This table covers 11 films that contain aluminium. Its columns show the electron affinity and band gap. Each value is the result of a calculation with PBEsol, done in VASP. Before these calculations, the structures had been relaxed with PBE.

```
crystal             crystal structure                     film  electron affinity (eV)  band gap (eV)
AlPO4(001)                       P2_1                    4.5 Å                   2.797            5.5
Al2CS(11-20)                      R3m                    3.5 Å                   3.103            1.8
AlCuS2(110)                     I-42d                    7.5 Å                   3.801            1.8
AlBPN(11-20)                     P3m1                    7.9 Å                   3.571            1.7
AlAgO2(11-20)                    R-3m                    8.7 Å                   3.978            1.4
Al3Ga2As5(11-20)                  R3m                    8.1 Å                   4.182            1.0
AlGa3Sb2As2(11-20)               P3m1                   10.5 Å                   4.038            0.8
AlGaInAs3(010)                   Imm2                   10.4 Å                   4.251            0.7
Al2TeC(11-20)                     R3m                   11.0 Å                   4.066            0.6
Al2PN(11-20)                     P3m1                   15.7 Å                   4.476            0.5
YSc2AlN4(110)                       –  10 Å, Al at the surface                   4.303            0.4
```

Al2PN(11-20) has the largest electron affinity in the table, at 4.476 eV. AlPO4(001) has the smallest, at 2.797 eV. There is a clear trend. A larger band gap tends to come with a smaller electron affinity. A few crystals may break it. The tendency does not hold for AlCuS2(110) and AlBPN(11-20). With 1.8 eV against 1.7 eV, AlCuS2(110) has the larger band gap, but with 3.801 eV against 3.571 eV, its electron affinity is larger.